### The density and formation energy of crystals that contain oxygen

For 8 crystals that contain oxygen I calculated the density and formation energy with SevenNet-l3i5, using SevenNet, and the following table sets out the results. I have included the mean atomic mass, but it was not calculated in the same sense as the other columns. It comes from the formula alone.

```
crystal                    mean atomic mass (u)  density (g/cm³)  formation energy (eV/atom)
Gd2O3 (P6/mmm)                             72.5             6.12                      −3.269
KHf2BiO6 (Amm2)                            70.1             8.08                      −2.702
Zn2CdO3 (I4/mmm)                           48.5             6.99                      −1.134
TiSnO3 (cubic perovskite)                  42.9             5.78                      −2.177
Na2OsO4 (P-62m)                            42.9             5.78                      −1.353
Ca2LiLaTi4O12 (I4/mmm)                     30.5             4.29                      −3.036
Si3SnO8 (Fmm2)                             27.6             2.26                      −2.377
SiGeO4 (I4_1md)                            27.5             5.17                      −2.086
```

At one end of the range in density stands KHf2BiO6 with 8.08 g/cm³, at the other Si3SnO8 with 2.26 g/cm³. Where the mean atomic mass is higher, the density is mostly higher as well. Not every pair fits. For Gd2O3 and KHf2BiO6 the mean atomic mass is 72.5 u and 70.1 u, the density 6.12 g/cm³ and 8.08 g/cm³, so Gd2O3 has the lower density in spite of its higher mean atomic mass. For Gd2O3 the mean atomic mass is larger than for KHf2BiO6, yet the density is lower. I attribute this to the larger volume per atom of Gd2O3: 19.656 Å³, compared with 14.411 Å³.